Computed maximum zone-centre phonon frequency without LO shift, effective electron mass, density and minimum optical phonon frequency across crystals that contain potassium

The table lists the maximum zone-centre phonon frequency without LO shift, effective electron mass, density and minimum optical phonon frequency of 7 crystals that contain potassium, calculated with r2SCAN in VASP.

| crystal | structure | max. phonon at Γ, no LO shift (cm⁻¹) | electron mass (mₑ) | density (g/cm³) | min. optical phonon at Γ (cm⁻¹) |
|---|---|---|---|---|---|
| K3Sb | P6_3/mmc | 135 | 0.2 | 2.31 | 39.30 |
| K2PtBr4 | P4/mmm | 226 | 0.7 | 4.14 | 52.95 |
| K4HgAs2 | R-3m | 229 | 0.3 | 3.15 | 36.35 |
| KPb2PCl2 | P-6m2 | 247 | 0.6 | 5.31 | 41.09 |
| K4CdAsP | R3m | 335 | 0.3 | 2.39 | 42.85 |
| KMgScN2 | P-4m2 | 507 | 0.4 | 2.36 | 55.89 |
| KAs4BrO6 | P6/mmm | 813 | 0.4 | 3.94 | 33.54 |

As a rule, though with exceptions, the crystals with a higher density also have a larger effective electron mass. The tendency does not hold for K4HgAs2 and KMgScN2. The density of K4HgAs2 is higher, 3.15 g/cm³ against 2.36 g/cm³, but its effective electron mass, 0.3 mₑ, is smaller than that of KMgScN2, 0.4 mₑ. The density ranges from 2.31 g/cm³ for K3Sb to 5.31 g/cm³ for KPb2PCl2.